# Computed density of states near the Fermi level, maximum zone-centre phonon frequency without LO shift and band gap of crystals that contain scandium

This page collects 13 crystals that contain scandium together with their density of states near the Fermi level, maximum zone-centre phonon frequency without LO shift and band gap, which we calculated with PBE using SIESTA. With PBE, calculated band gaps tend to come out smaller than the measured values.

| crystal | structure | DOS within 0.2 eV of the Fermi level (states/eV per atom) | max. phonon at Γ, no LO shift (cm⁻¹) | band gap (eV) |
|---|---|---|---|---|
| ScAl | CsCl type | 0.4 | 283 | 0.0 |
| Sc3Te3N | P-62m | 0.1 | 627 | 0.0 |
| ScAl3 | Cu3Au type | 0.3 | 325 | 0.0 |
| ScCrMo2 | P2/m | 1.1 | 282 | 0.0 |
| ScPd3 | Cu3Au type | 0.6 | 199 | 0.0 |
| ScAl2 | cubic Laves | 0.6 | 473 | 0.0 |
| ScPt3 | Cu3Au type | 0.7 | 215 | 0.0 |
| Li6ScPb | R-3m | 0.8 | 364 | 0.0 |
| ScTa | P4/mmm | 1.2 | 136 | 0.0 |
| NaScInHg | P4/nmm | 0.5 | 220 | 0.0 |
| ScSb | rock salt | 0.2 | 206 | 0.0 |
| ScRu3C | Pm-3m | 0.7 | 542 | 0.0 |
| ScInAg2 | Heusler | 0.4 | 192 | 0.0 |

- The highest maximum zone-centre phonon frequency without LO shift in the table belongs to Sc3Te3N (627 cm⁻¹), and the lowest to ScTa (136 cm⁻¹).
- We could not find any clear connection between the maximum zone-centre phonon frequency without LO shift and the density of states near the Fermi level in these crystals.
- ScAl and ScCrMo2 have nearly the same maximum zone-centre phonon frequency without LO shift, 283 cm⁻¹ and 282 cm⁻¹, yet their density of states near the Fermi level differs clearly, at 0.4 states/eV per atom and 1.1 states/eV per atom.